**Band gap, density and volume per atom of crystals that contain oxygen**

For 10 crystals that contain oxygen, the band gap, density and volume per atom were calculated with r2SCAN+rVV10 in the unnamed code, and the results are collected below. The column with the mean atomic mass comes from the formula of each crystal, not from the calculations.

```
crystal,structure,band gap (eV),density (g/cm³),volume per atom (Å³),mean atomic mass (u)
PbO2,CdI2 type,0.5,9.2,14.31,79.73
Zr3O,P6_322,0.0,6.8,17.81,72.42
SnO2,P6_3mc,2.4,6.5,12.75,50.24
BaTiO3,P4mm,2.2,6.1,12.80,46.64
ZnO,P6_3/mmc,1.4,6.0,11.21,40.69
ZnO,wurtzite,1.2,5.8,11.70,40.69
SrO,NiAs type,3.5,5.1,16.71,51.81
SiO2,rutile,6.6,4.3,7.75,20.03
V2O5,C2/c,1.6,4.3,10.06,25.98
TiO2,I4_1/amd,2.5,3.9,11.32,26.62
```

The largest band gap belongs to SiO2 (6.6 eV) and the smallest to Zr3O (0.0 eV). Crystals with a larger band gap tend to have a lower density. SnO2 and ZnO (wurtzite) provide a counterexample. The band gap of SnO2 is larger (2.4 eV against 1.2 eV), but the density of SnO2 is higher (6.5 g/cm³ against 5.8 g/cm³).